Table of films with (001) faces with band gap, electron affinity and ionisation energy

The table lists the band gap, electron affinity and ionisation energy of 8 films with (001) faces. All values were calculated with HSE06@PBE in GPAW. The atomic positions and cells had already been relaxed with r2SCAN.

| crystal | crystal structure | film | band gap (eV) | electron affinity (eV) | ionisation energy (eV) |
|---|---|---|---|---|---|
| NaH(001) | rock salt | 9.6 Å | 4.04 | 0.867 | 4.911 |
| RbCl(001) | rock salt | 6.7 Å | 5.96 | 1.046 | 7.001 |
| HfO2(001) | P4_2/mnm | 6.4 Å | 5.79 | 1.853 | 7.648 |
| CaI2(001) | Pnnm | 4.5 Å | 5.18 | 2.238 | 7.418 |
| Si(001) | diamond | 6.8 Å, H-capped | 2.41 | 3.300 | 5.712 |
| PbSe(001) | rock salt | 9.2 Å | 1.24 | 3.533 | 4.778 |
| SnS2(001) | Fd-3m | 10.4 Å | 1.82 | 4.784 | 6.607 |
| SnO2(001) | Pbcn | 5.2 Å | 2.43 | 6.204 | 8.633 |

The largest band gap in the table belongs to RbCl(001), at 5.96 eV. The smallest belongs to PbSe(001), at 1.24 eV. As a rule, a larger band gap goes with a smaller electron affinity in this table. An exception is HfO2(001). Its band gap of 5.79 eV is larger than the 4.04 eV of NaH(001). Its electron affinity of 1.853 eV is larger than the 0.867 eV of NaH(001). Compare SnO2(001) with PbSe(001). The band gap is 2.43 eV for SnO2(001) and 1.24 eV for PbSe(001). SnO2(001) thus has the larger band gap. Its electron affinity is nevertheless larger, with 6.204 eV versus 3.533 eV. This is another exception. Si(001) (2.41 eV) and SnO2(001) (2.43 eV) are close in band gap. In electron affinity they are far apart, at 3.300 eV and 6.204 eV.